For 12 boron-doped crystals, we calculated the change in volume per atom and density of states near the Fermi level with PBE, using Quantum ESPRESSO 7.5. The results are collected in the table below.

```
crystal  crystal structure                     defect  change in volume (%)  DOS within 0.4 eV of the Fermi level (states/eV per atom)
Si5C                  P3m1  B-doped, cell of 24 atoms                −4.963                                                      0.112
Ge3C                  P3m1  B-doped, cell of 36 atoms                −0.095                                                      0.165
MoSi2C3               P3m1  B-doped, cell of 48 atoms                 0.474                                                      0.333
HfMoC                 P3m1  B-doped, cell of 27 atoms                 0.489                                                      0.657
Nb2AlC                R-3m  B-doped, cell of 28 atoms                 0.496                                                      0.520
MoN                 P6_3mc  B-doped, cell of 32 atoms                 0.601                                                      0.459
TaC            zinc blende  B-doped, cell of 32 atoms                 0.632                                                      0.371
ZrHfC2              P4/mmm  B-doped, cell of 32 atoms                 0.635                                                      0.171
Hf4C3N                R-3m  B-doped, cell of 32 atoms                 0.642                                                      0.154
TiNbC2                R-3m  B-doped, cell of 28 atoms                 0.664                                                      0.315
Si2GeC              P6_3mc  B-doped, cell of 32 atoms                 1.095                                                      0.155
NbSi2C3                 R3  B-doped, cell of 24 atoms                 1.280                                                      0.260
```

The largest change in volume per atom in the table belongs to B-doped NbSi2C3 (1.280 %), and the smallest to B-doped Si5C (−4.963 %). The change in volume per atom does not follow the density of states near the Fermi level in any evident way here.